### Computed elastic constant C33, shear modulus and elastic constant C13 of crystals of space group R-3m

Calculated elastic constant C33, shear modulus and elastic constant C13 for 14 crystals of space group R-3m are given in the table. The calculations used LDA as implemented in CP2K 2026.2.

| crystal | C33 (GPa) | shear modulus (GPa) | C13 (GPa) |
|---|---|---|---|
| La2GeI2 | 32.40 | 14.87 | 13 |
| As2Te2S | 42.95 | 26.65 | 23 |
| CsLaTe2 | 52.39 | 16.92 | 22 |
| Sb2Te3 | 54.94 | 26.48 | 30 |
| Sb2S3 | 55.93 | 32.12 | 29 |
| MnBi2Te2Se2 | 61.33 | 26.53 | 33 |
| CdPbSe2 | 93.20 | 28.49 | 52 |
| TiSn3S8 | 100.75 | 28.72 | 24 |
| Ge2TeS | 106.30 | 50.42 | 42 |
| CoNiGe4 | 201.77 | 46.44 | 101 |
| NiO | 309.31 | 75.63 | 218 |
| YInN2 | 316.47 | 91.18 | 104 |
| ScInN2 | 376.55 | 116.09 | 112 |
| ScAlN2 | 535.93 | 168.01 | 99 |

The elastic constant C33 and the shear modulus broadly rise together. Crystals with a higher elastic constant C33 mostly also have a higher shear modulus. One departure from the trend: Sb2Te3 has a higher elastic constant C33 than As2Te2S (54.94 GPa versus 42.95 GPa), while its shear modulus is lower (26.48 GPa versus 26.65 GPa). Of the crystals listed, ScAlN2 has the highest shear modulus, at 168.01 GPa, while La2GeI2 has the lowest, at 14.87 GPa. For the 3 crystals that contain nitrogen, the shear modulus averages 125.09 GPa. The remaining crystals average 33.93 GPa.